### Summary of density of states near the Fermi level, net spin moment per atom and Fermi velocity across crystals that contain iron

The table lists density of states near the Fermi level, net spin moment per atom and Fermi velocity for 6 crystals that contain iron, calculated with PBE in CP2K.

| crystal | DOS within 0.2 eV of the Fermi level (states/eV per atom) | net moment per atom (μB) | mean Fermi velocity (×10⁵ m/s) |
|---|---|---|---|
| FeCoPt (I4mm) | 0.92 | 1.66 | 3.325 |
| CaFeO2 (P4/mmm) | 0.42 | 0.80 | 3.613 |
| MgFeO2 (P4/mmm) | 0.40 | 0.78 | 4.045 |
| FeAg (P4/mmm) | 0.85 | 1.48 | 4.141 |
| FeNiPtRe (Pmmm) | 1.18 | 0.62 | 2.727 |
| FeAg (R-3m) | 0.88 | 1.45 | 3.958 |

FeNiPtRe has the highest density of states near the Fermi level (1.18 states/eV per atom), MgFeO2 the lowest (0.40 states/eV per atom). Crystals with a higher density of states near the Fermi level mostly have a lower Fermi velocity. The comparison between FeAg (P4/mmm) and CaFeO2 breaks the pattern. The density of states near the Fermi level is 0.85 states/eV per atom for FeAg (P4/mmm) and 0.42 states/eV per atom for CaFeO2, but the Fermi velocity of FeAg (P4/mmm), 4.141 ×10⁵ m/s, is higher than the 3.613 ×10⁵ m/s found for CaFeO2.